7 crystals with the half-Heusler structure are listed below with their elastic constant C12 and minimum direct gap. All values were calculated with PBEsol in VASP.

| crystal | C12 (GPa) | minimum direct gap (eV) |
|---|---|---|
| BaICl | 17.2 | 4.39 |
| LiAlC | 16.7 | 3.36 |
| ZrPtSn | 108.9 | 1.62 |
| TaIrSn | 151.6 | 1.55 |
| TiFeTe | 92.4 | 1.50 |
| HfPdGe | 125.0 | 1.49 |
| NbCoSi | 133.2 | 1.13 |

BaICl has the largest minimum direct gap in the table (4.39 eV), and NbCoSi has the smallest minimum direct gap (1.13 eV). A higher elastic constant C12 mostly goes with a smaller minimum direct gap in this table. TaIrSn has a higher elastic constant C12 than HfPdGe (151.6 GPa against 125.0 GPa). Its minimum direct gap is nevertheless larger: 1.55 eV against 1.49 eV.